**Crystals that contain aluminium: volume per atom and effective hole mass**

The table lists the volume per atom and effective hole mass of 14 crystals that contain aluminium. All values were calculated with optB88-vdW in SIESTA.

| crystal | structure | volume per atom (Å³) | hole mass (mₑ) |
|---|---|---|---|
| AlIn2AsP2 | P3m1 | 25.9 | 0.11 |
| AlIn3N4 | Cm | 14.8 | 0.16 |
| Al4AsP3 | Amm2 | 21.9 | 0.31 |
| Al2GaInP4 | Pm | 22.5 | 0.35 |
| Al2TeSe | Cm | 29.0 | 0.40 |
| Al4PN3 | Cm | 13.0 | 0.43 |
| YScAlN3 | P3m1 | 11.6 | 0.43 |
| Ga3AlN4 | Cm | 11.6 | 0.46 |
| AlGa2N3 | I-4m2 | 11.5 | 0.46 |
| Al2SeS | R3m | 24.1 | 0.50 |
| AlGa2N3 | P6_3mc | 11.5 | 0.55 |
| Al2O3 | R-3c | 8.8 | 0.96 |
| Zn2AlPN4 | I-4 | 10.7 | 1.17 |
| NaLiAl2O4 | C222_1 | 11.9 | 2.70 |

The volume per atom of Al2TeSe is the largest in this set, at 29.0 Å³. At the other end, Al2O3 has a volume per atom of 8.8 Å³. Crystals with a larger effective hole mass tend to have a smaller volume per atom. The trend is not strict.

An example against the trend is Al2SeS. Its effective hole mass of 0.50 mₑ exceeds the 0.43 mₑ of Al4PN3. Its volume per atom of 24.1 Å³ is nonetheless larger than that of Al4PN3, which is 13.0 Å³. Splitting the table helps here. The 7 crystals that contain nitrogen average 12.1 Å³ in volume per atom, and the rest average 20.6 Å³.